### Results for crystals with the wurtzite structure: lattice parameter c, transverse speed of sound and elastic constant C11

This page collects calculated lattice parameter c, transverse speed of sound and elastic constant C11 for 17 crystals with the wurtzite structure. The calculations used SevenNet-0 as implemented in SevenNet.

| crystal | c (Å) | transverse speed of sound (km/s) | C11 (GPa) |
|---|---|---|---|
| MgO | 5.1763 | 3.989 | 178.97 |
| ZnO | 5.2995 | 2.655 | 186.44 |
| CuO | 5.3266 | 1.712 | 146.38 |
| InN | 5.8042 | 2.683 | 186.51 |
| CdO | 5.8545 | 1.712 | 115.96 |
| ZnS | 6.3140 | 2.764 | 114.71 |
| WN | 6.4607 | 1.725 | 367.62 |
| MgS | 6.5348 | 3.225 | 83.87 |
| ZnSe | 6.6640 | 2.116 | 88.97 |
| InP | 6.8564 | 2.549 | 102.08 |
| CdS | 6.8627 | 1.720 | 70.04 |
| MgSe | 6.9166 | 2.489 | 76.52 |
| ZnTe | 7.1581 | 1.688 | 64.10 |
| InAs | 7.1583 | 1.748 | 62.61 |
| GeSn | 7.1706 | 1.505 | 57.15 |
| CdSe | 7.1834 | 1.526 | 61.98 |
| InSb | 7.7110 | 1.543 | 54.68 |

At the two ends of the elastic constant C11 range are WN, with 367.62 GPa, and InSb, with 54.68 GPa. There is a general tendency for the elastic constant C11 to be lower in crystals where the lattice parameter c is larger.

WN and CuO break the pattern. WN has the larger lattice parameter c, 6.4607 Å to 5.3266 Å, but its elastic constant C11 is higher, 367.62 GPa to 146.38 GPa. The elastic constant C11 decreases step by step down the group: InN 186.51 GPa, InP 102.08 GPa, InAs 62.61 GPa, InSb 54.68 GPa. WN and MgS have nearly the same lattice parameter c (6.4607 Å and 6.5348 Å) but clearly different elastic constants C11 (367.62 GPa and 83.87 GPa).